Crystals that contain indium: elastic constant C33 and shear modulus

The table below gives the elastic constant C33 and shear modulus of 13 crystals that contain indium, which I calculated with PBEsol in VASP. The mean atomic mass is not a calculated result but follows directly from the formula.

```
crystal,mean atomic mass (u),C33 (GPa),shear modulus (GPa)
Al2InCuO4 (P-6m2),37.04,492.4,85.26
YSc2InN4 (I-4m2),43.71,348.9,126.85
LuScInN3 (I4mm),62.79,327.5,125.85
Y2Sc4InN7 (I4mm),40.75,307.7,127.60
NaInO (P4/mmm),51.27,234.1,37.88
InB4Sb4P (I-4),67.61,173.4,68.27
GaIn2As2N (P3m1),77.20,150.9,30.72
GaInSbAs (P3m1),95.31,112.6,27.50
Ga3InSb3As (P3m1),95.52,112.5,26.75
LiInS2 (R-3m),46.47,79.8,36.08
Ga3In2Sb5 (I-4m2),104.76,71.4,25.25
GaIn2Sb3 (I-4m2),110.77,66.1,22.55
In2CdTe4 (I-4),121.78,39.3,14.32
```

The shear modulus ranges from 14.32 GPa for In2CdTe4 to 127.60 GPa for Y2Sc4InN7. I see a general tendency for shear modulus and elastic constant C33 to increase together. The tendency does not hold for Y2Sc4InN7 and Al2InCuO4. Although Y2Sc4InN7 has the higher shear modulus, 127.60 GPa compared with 85.26 GPa, its elastic constant C33 of 307.7 GPa is lower than the 492.4 GPa of Al2InCuO4. There is a further exception in my results. For LiInS2 I obtain a shear modulus of 36.08 GPa and an elastic constant C33 of 79.8 GPa, whereas for GaInSbAs the values are 27.50 GPa and 112.6 GPa. So LiInS2 has the higher shear modulus, yet its elastic constant C33 is lower than that of GaInSbAs. Taking only the 3 crystals that contain scandium, the mean shear modulus is 126.77 GPa, compared with 37.46 GPa for all other entries. I cannot tell from these calculations whether every crystal listed can be made, and some are known only on paper.